## Table of computed volume per atom, bulk modulus and Debye temperature for crystals of space group Cm

This table collects the calculated volume per atom, bulk modulus and Debye temperature of 13 crystals of space group Cm. MACE serves for all calculations, which use MACE-MPA-0+D3(BJ).

```
crystal         volume per atom (Å³)  bulk modulus (GPa)  elastic Debye temperature (K)
Hg7Te5Se2                       33.7                39.2                            130
AlGa3In2Sb3As3                  27.4                55.8                            240
GaInAsN                         20.0                61.2                            226
MgSn5O6                         17.9                48.8                            220
TaNb2P3                         15.1               263.2                            528
Sc2TaNbO8                       13.9               155.9                            456
HfIn2SiO7                       13.8               111.2                            363
Li4Sn2SO5                       13.2                54.2                            352
HfIn4Si2GeO14                   13.2               111.9                            400
Y2Sc3GaN6                       12.1               168.3                            645
ZrTi5N4O6                       12.0               163.1                            603
ScGa2InO6                       11.9               111.5                            309
ZrHf5N6O3                       11.8               192.0                            413
```

A higher Debye temperature mostly goes with a higher bulk modulus in this set. Compared with GaInAsN, Li4Sn2SO5 has a higher Debye temperature (352 K against 226 K), yet a lower bulk modulus (54.2 GPa against 61.2 GPa), contrary to the trend. The trend also fails for Y2Sc3GaN6 relative to TaNb2P3. For Y2Sc3GaN6 we obtain a Debye temperature of 645 K and a bulk modulus of 168.3 GPa, and for TaNb2P3 the values are 528 K and 263.2 GPa. Thus Y2Sc3GaN6 has the higher Debye temperature but the lower bulk modulus. The 4 crystals that contain nitrogen have a mean Debye temperature of 472 K, and the remaining ones a mean Debye temperature of 333 K.